### Band gaps for crystals of space group C2/m that contain sulfur

We calculated the band gaps of 9 crystals of space group C2/m that contain sulfur. The method was r2SCAN+rVV10, and the program was VASP. The results are in the table. Before these calculations, the structures were relaxed with r2SCAN. The mean atomic mass was not a result of the calculations. It followed from the formula.

```
crystal	mean atomic mass (u)	band gap (eV)
GaInS3	56	1.254
ZrHfW2S8	74	0.000
Pb10SeS9	122	0.645
MnSbS2Br	64	1.186
Ca5SeS4	41	2.641
CdBiS2I	102	1.861
Ge3SnS4	58	0.000
KAu3S2	116	1.472
Ba5SeS4	89	2.440
```

No clear pattern connected band gap with mean atomic mass among these crystals. Among the crystals that contain selenium, 3 in all, the band gap averaged 1.909 eV. The remaining crystals averaged 0.962 eV.